## Computed electron affinity, minimum direct gap and ionisation energy of films that contain phosphorus

Below you will find electron affinity, minimum direct gap and ionisation energy of 6 films that contain phosphorus. The numbers come from PBE calculations run in SIESTA. Structural relaxation was done separately and earlier, with LDA.

\begin{tabular}{lrrrrr}
\hline
crystal & crystal structure & film & electron affinity (eV) & minimum direct gap (eV) & ionisation energy (eV) \\
\hline
AlGa4As3P2(11-20) & R3m & 5.9 Å & 4.845 & 0.448 & 5.1 \\
Ga2AsP(11-20) & R3m & 5.8 Å & 4.813 & 0.496 & 5.1 \\
AlIn4As2P3(11-20) & R3m & 6.2 Å & 4.522 & 0.653 & 5.0 \\
InP(10-10) & wurtzite & 14.2 Å & 3.826 & 1.202 & 5.0 \\
In5SbAs2P2(100) & I-4m2 & 4.3 Å & 3.374 & 1.260 & 4.6 \\
BaCuP(11-20) & P6\_3/mmc & 6.1 Å & 2.324 & 0.487 & 2.8 \\
\hline
\end{tabular}

Sorting by electron affinity mostly sorts by ionisation energy as well: crystals with a larger electron affinity generally show a higher ionisation energy.